**Density of states near the Fermi level, volume per atom and density of crystals of space group P4/mmm**

The table lists the density of states near the Fermi level, volume per atom and density of 10 crystals of space group P4/mmm, calculated with OFR2 in VASP.

| crystal | DOS within 0.2 eV of the Fermi level (states/eV per atom) | volume per atom (Å³) | density (g/cm³) |
|---|---|---|---|
| TiAl5Cu | 0.6 | 15.5 | 3.8 |
| CdPt | 0.3 | 16.8 | 15.2 |
| TiAl5Co | 0.4 | 14.9 | 3.8 |
| PtRh | 1.7 | 14.3 | 17.3 |
| Cd3BN3 | 0.1 | 13.4 | 6.9 |
| TiAl5Ir | 0.4 | 16.0 | 5.6 |
| KSrNb2O6 | 0.2 | 12.8 | 5.3 |
| InAg2Au | 0.3 | 17.9 | 12.2 |
| TiAl5Rh | 0.4 | 15.8 | 4.3 |
| KSrTi2O6 | 0.5 | 11.9 | 4.4 |

Across this table, volume per atom and density are not clearly related. Density is the mean atomic mass divided by the volume per atom. With mass in u and volume in Å³, multiplying by 1.6605 gives g/cm³. In the series TiAl5Co 14.9 Å³, TiAl5Rh 15.8 Å³, TiAl5Ir 16.0 Å³, one element moves down its group and the volume per atom rises at each step.